Calculations with PBEsol in Quantum ESPRESSO give the minimum optical phonon frequency, maximum zone-centre phonon frequency without LO shift and volume per atom of the 8 crystals that contain scandium listed here.

| crystal | structure | min. optical phonon at Γ (cm⁻¹) | max. phonon at Γ, no LO shift (cm⁻¹) | volume per atom (Å³) |
|---|---|---|---|---|
| Sc3GaPb | Pm-3m | 60.91 | 351.4 | 24.94 |
| LiScS2 | P3m1 | 164.65 | 410.9 | 18.99 |
| Sc3SnC | Pm-3m | 145.82 | 516.6 | 17.97 |
| Sc3AlN4 | P-43m | 222.11 | 626.3 | 13.20 |
| Y2Sc3N5 | R-3m | 102.67 | 605.3 | 12.38 |
| ScAl2GaN4 | I-4 | 225.96 | 676.9 | 11.58 |
| Sc2AlN3 | Immm | 134.83 | 625.1 | 10.29 |
| ScAlN2 | P4/mmm | 192.03 | 630.3 | 9.92 |

There is a tendency for the maximum zone-centre phonon frequency without LO shift to be lower where the volume per atom is larger. One counterexample is Sc3AlN4, whose volume per atom of 13.20 Å³ is larger than that of Y2Sc3N5 (12.38 Å³), although its maximum zone-centre phonon frequency without LO shift, 626.3 cm⁻¹, is higher than the 605.3 cm⁻¹ of Y2Sc3N5. A mean volume per atom of 11.47 Å³ is found for the 5 crystals that contain nitrogen, against 20.63 Å³ for all other entries.